Effective electron mass and band gap across a set of crystals that contain barium

For 6 crystals that contain barium, we calculated the effective electron mass and band gap with PBEsol, running GPAW. Here is what came out. The mean atomic mass is given by the formula of each crystal and is not an output of the calculations.

```
crystal      structure  mean atomic mass (u)  electron mass (mₑ)  band gap (eV)
Ba4SiGe3O12         P1                  49.4                0.43           3.71
BaSi2PbO6         Amm2                  49.7                0.48           2.87
BaS2            I4/mmm                  67.2                0.48           1.12
BaHgF4            R-3m                  69.0                0.56           2.37
Ba3HfTi2O9        P4mm                  55.3                0.63           1.78
BaHfN2O8         P-3m1                  39.3                0.71           3.08
```

Ba4SiGe3O12 comes out on top for band gap with 3.71 eV, while BaS2 sits at the bottom with 1.12 eV. Where the mean atomic mass is higher, the band gap is usually smaller. The trend does not hold for Ba4SiGe3O12 compared with BaHfN2O8. With 49.4 u against 39.3 u, Ba4SiGe3O12 has the higher mean atomic mass, but its band gap of 3.71 eV is larger than that of BaHfN2O8, which is 3.08 eV. Band gaps calculated with PBEsol are usually smaller than measured ones.